# Calculated volume per atom and density for crystals of two elements

For 7 crystals of two elements, PBEsol calculations in GPAW 26.7.0 yield the volume per atom and density shown in the table. The mean atomic mass column reflects the formula of each crystal, not a computed value.

| crystal | volume per atom (Å³) | mean atomic mass (u) | density (g/cm³) |
|---|---|---|---|
| Al2Cu (I4/mcm) | 14.5 | 39.17 | 4.489 |
| Al3Cu (Cu3Au type) | 14.8 | 36.12 | 4.058 |
| TaF3 (ReO3 type) | 16.7 | 59.49 | 5.901 |
| Ti3In (Fm-3m) | 17.3 | 64.61 | 6.190 |
| ZnS (wurtzite) | 19.2 | 48.72 | 4.211 |
| GaSb (zinc blende) | 28.6 | 95.74 | 5.554 |
| CdTe (zinc blende) | 33.8 | 120.00 | 5.890 |

The volume per atom ranges from 14.5 Å³ for Al2Cu up to 33.8 Å³ for CdTe. Crystals with a larger volume per atom mostly have a higher mean atomic mass as well. One exception is Al3Cu compared with Al2Cu. Its volume per atom is larger (14.8 Å³ against 14.5 Å³), while its mean atomic mass is lower (36.12 u against 39.17 u).